Calculated values of effective hole mass and density for crystals of space group Cm

The effective hole mass and density of 12 crystals of space group Cm are listed in the table below. All values were calculated with PBEsol in VASP.

```
crystal,hole mass (mₑ),density (g/cm³)
MgZn4CdTe6,0.258,5.40
Mg2ZnHgSe4,0.358,5.06
Al4In8SbAsP10,0.189,4.34
Al3Ga5As4P4,0.188,4.13
Sc4AlIn3N8,0.492,6.05
Ga8AsP7,0.204,4.30
ZnCd5Te3Se3,0.136,5.74
Al2GaIn2As5,0.100,4.87
Al5In3Sb2As2P4,0.204,4.15
MnZnCd2Te4,0.155,5.63
HgPb5Te5S,0.349,6.94
AlGa2As2P,0.176,4.39
```

The density is highest for HgPb5Te5S (6.94 g/cm³) and lowest for Al3Ga5As4P4 (4.13 g/cm³). No clear relation between density and effective hole mass is apparent in this table.